**Results for point defects in crystals that contain bromine: maximum atomic spin moment and change in volume per atom**

Below you find the maximum atomic spin moment and change in volume per atom for 13 point defects in crystals that contain bromine. The numbers are calculated values. We used PBE in VASP 6.6.1.

```
crystal     crystal structure                      defect  max. spin moment of an atom (μB)  change in volume (%)
LaCeBr6                   P-6                     16.7% S                             0.000                -5.547
InBr                     Cmcm  Cd-doped, cell of 24 atoms                             0.220                -3.186
Cs2SnI3Br3               Fmm2                     16.7% S                             0.341                -2.048
Na3BrO                  Pm-3m   S-doped, cell of 40 atoms                             0.115                -0.869
Rb3BrCl2                P-6m2   S-doped, cell of 24 atoms                             0.501                -0.622
Li4H3BrO3              P2_1/m                    12.5% Co                             1.801                -0.067
LaSeBr                   Pnma                       25% S                             0.283                 0.053
Li4Br3Cl                Pm-3m   S-doped, cell of 32 atoms                             0.454                 0.285
Cs2ZnBr4                 Pnma  Te-doped, cell of 28 atoms                             0.425                 1.223
Mg2PBr                    R3m  Ge-doped, cell of 28 atoms                             0.219                 1.646
Na6BrCl5                 Cmmm  Cd-doped, cell of 24 atoms                             0.323                 2.305
BeBr2                  P3_121  Al-doped, cell of 27 atoms                             0.222                 3.430
Li2BrCl                P4/mmm  Pb-doped, cell of 32 atoms                             0.314                15.581
```

The largest change in volume per atom belongs to Pb-doped Li2BrCl (15.581 %). The smallest change in volume per atom belongs to LaCeBr6 with 16.7% S (-5.547 %). Knowing the maximum atomic spin moment of a crystal in this table does not tell you much about its change in volume per atom.